This table holds calculated gap between filled and empty levels and maximum shift of a host atom for 10 point defects in crystals that contain tin. The method was PBE+D3(BJ), and the program was GPAW.

```
crystal   crystal structure                                               defect  gap between filled and empty levels (eV)  max. shift of a host atom (Å)
TiSnSe4                P3m1                  Se-on-Sn antisite, cell of 24 atoms                                     0.000                          0.042
HfSnS4                 P3m1                  Sn-on-Hf antisite, cell of 24 atoms                                     0.026                          0.044
ZnSnSe2                 R3m   Sn-on-Se antisite (next to 3 Sn), cell of 28 atoms                                     0.000                          0.122
TiSnS4                P-3m1           S vacancy (next to 3 Ti), cell of 23 atoms                                     0.000                          0.275
TiSnSeS3               P3m1                    Sn interstitial, cell of 25 atoms                                     0.000                          0.414
Sn3SeS5                P3m1                    Sn interstitial, cell of 37 atoms                                     0.000                          0.442
ZrSnSeS3               P3m1                         Se vacancy, cell of 23 atoms                                     0.196                          0.639
Sn3Se5S                P3m1                          S vacancy, cell of 35 atoms                                     0.367                          0.685
PtSnS4                 P2/m  S vacancy (next to 1 Pt and 2 Sn), cell of 23 atoms                                     0.845                          0.736
SnSeS                  P3m1                          S vacancy, cell of 26 atoms                                     0.304                          0.786
```

The maximum shift of a host atom spans from 0.042 Å for the Se-on-Sn antisite in TiSnSe4 to 0.786 Å for the S vacancy in SnSeS. A larger maximum shift of a host atom usually goes with a larger gap between filled and empty levels in this table.

Compare the Sn interstitial in TiSnSeS3 and the Sn-on-Hf antisite in HfSnS4. The Sn interstitial in TiSnSeS3 has the larger maximum shift of a host atom, 0.414 Å against 0.044 Å. Its gap between filled and empty levels, 0.000 eV, is still smaller than the 0.026 eV of the Sn-on-Hf antisite in HfSnS4. Split the table by whether the crystals contain titanium. The 3 that do have a mean maximum shift of a host atom of 0.244 Å. The others have 0.493 Å.